# Fermi velocity and mean nearest-neighbour distance across crystals that contain molybdenum

The table below lists Fermi velocity and mean nearest-neighbour distance for 9 crystals that contain molybdenum. All values were calculated with PBEsol in VASP 6.6.1.

| crystal | mean Fermi velocity (×10⁵ m/s) | mean nearest-neighbour distance (Å) |
|---|---|---|
| TiAlMo (half-Heusler) | 2.31 | 2.616 |
| AgMo (R-3m) | 5.93 | 2.737 |
| W3Mo (Cu3Au type) | 4.05 | 2.822 |
| HfTaMo2 (P4/mmm) | 4.88 | 2.785 |
| NbMoSiC (R3m) | 3.62 | 2.260 |
| VMo (Cmmm) | 5.33 | 2.599 |
| HfMoCN (P4/mmm) | 5.38 | 2.176 |
| KMoSO (R3m) | 4.39 | 2.336 |
| Re3Mo (I4/mmm) | 7.05 | 2.757 |

Knowing the mean nearest-neighbour distance of a crystal here tells you little about its Fermi velocity.